**Crystals of three elements compared by minimum direct gap and mean nearest-neighbour distance**

The following values of the minimum direct gap and mean nearest-neighbour distance refer to 7 crystals of three elements and were obtained from r2SCAN calculations performed with VASP.

```
crystal     structure  minimum direct gap (eV)  mean nearest-neighbour distance (Å)
AuTeI          P2_1/c                     1.23                               2.6683
ZrCoSb   half-Heusler                     1.95                               2.6264
Na3TlF6         Fm-3m                     4.17                               2.3200
Al2CS           I-42d                     2.07                               2.0591
YNbO4            Imm2                     4.51                               1.9414
ScAlO3            R-3                     5.09                               1.9193
GaB2N3           Imm2                     3.69                               1.6228
```

The mean nearest-neighbour distance and the minimum direct gap tend to move in opposite directions: where the mean nearest-neighbour distance is larger, the minimum direct gap is mostly smaller. The tendency does not hold for YNbO4 and GaB2N3. With a mean nearest-neighbour distance of 1.9414 Å, YNbO4 exceeds GaB2N3 (1.6228 Å) in this respect, but its minimum direct gap of 4.51 eV is larger than that of GaB2N3, which is 3.69 eV.